## Surface energy and mean nearest-neighbour distance of films with (0001) faces

The table below lists the surface energy and mean nearest-neighbour distance of 9 films with (0001) faces, all calculated with MEAM in LAMMPS 22 Jul 2025.

```
crystal       crystal structure    film  surface energy (J/m²)  mean nearest-neighbour distance (Å)
Cu(0001)                    hcp   4.1 Å                   1.13                                2.471
Al3Ni2(0001)              P-3m1   4.9 Å                   1.17                                2.417
Ti(0001)                    hcp   9.2 Å                   2.14                                2.902
Li(0001)                    hcp  10.2 Å                   0.37                                3.016
Pd(0001)               P6_3/mmc  15.8 Å                   1.40                                2.741
Ni(0001)                    hcp  14.1 Å                   1.55                                2.476
Ag(0001)               P6_3/mmc  16.9 Å                   0.83                                2.855
Co(0001)               P6_3/mmc  13.9 Å                   2.10                                2.473
Rh(0001)                    hcp  13.2 Å                   2.53                                2.682
```

I could not find any clear connection between the mean nearest-neighbour distance and the surface energy in these crystals. The mean nearest-neighbour distance is almost identical for Cu(0001) and Co(0001), at 2.471 Å and 2.473 Å. Their surface energy is not: 1.13 J/m² for Cu(0001) and 2.10 J/m² for Co(0001).